**A table of minimum direct gap, ionisation energy and electron affinity for films with (110) faces**

Consider the 7 films with (110) faces in the table below, whose minimum direct gap, ionisation energy and electron affinity have been obtained from PBEsol calculations run in VASP. The crystal structures used here had been relaxed beforehand with another method, r2SCAN.

| crystal | crystal structure | film | minimum direct gap (eV) | ionisation energy (eV) | electron affinity (eV) |
|---|---|---|---|---|---|
| InSb(110) | zinc blende | 11.6 Å | 0.55 | 4.55 | 4.0 |
| Pb7SeS6(110) | C2/m | 8.3 Å | 1.17 | 4.74 | 3.6 |
| NbN(110) | I4_1md | 17.5 Å | 0.28 | 2.96 | 2.7 |
| AgGaS2(110) | I-42d | 8.2 Å | 1.82 | 6.00 | 4.3 |
| ZrCoBi(110) | half-Heusler | 8.8 Å | 0.26 | 4.09 | 3.8 |
| SiGe(110) | zinc blende | 4.0 Å, H-capped | 2.08 | 4.94 | 2.9 |
| MgO(110) | rock salt | 19.3 Å | 2.21 | 4.68 | 2.5 |

The minimum direct gap ranges from 0.26 eV for ZrCoBi(110) up to 2.21 eV for MgO(110). Broadly speaking, the crystals with a larger minimum direct gap are also those with a higher ionisation energy, though the link is a tendency rather than a rule. MgO(110) and AgGaS2(110) go against this tendency. MgO(110) has the larger minimum direct gap (2.21 eV against 1.82 eV), yet its ionisation energy is lower: 4.68 eV against 6.00 eV.